For 6 crystals of space group P2/m, isotopically pure lattice thermal conductivity at 300 K, lattice parameter c and lattice parameter b were computed at the PET-OMAD-S level with UPET 0.3.1, as listed below.

```
crystal,"lattice thermal conductivity at 300 K, single isotopes (W/(m K))",c (Å),b (Å)
ScAl2InN4,13.21,5.3296,3.0531
ScAl2GaN4,10.09,5.1761,2.9815
YScAl2N4,8.11,5.3907,3.1096
YScIn2N4,7.21,5.7644,3.3327
LuScIn2N4,7.01,5.7080,3.2850
ScAlIn2N4,4.95,5.4844,3.1695
```

As a rule, the entries with higher isotopically pure lattice thermal conductivities at 300 K show smaller lattice parameters b. YScIn2N4 and ScAlIn2N4 go against this: YScIn2N4 has the higher isotopically pure lattice thermal conductivity at 300 K (7.21 W/(m K) against 4.95 W/(m K)), yet its lattice parameter b is larger, 3.3327 Å against 3.1695 Å. The isotopically pure lattice thermal conductivity at 300 K ranges from 4.95 W/(m K) for ScAlIn2N4 to 13.21 W/(m K) for ScAl2InN4.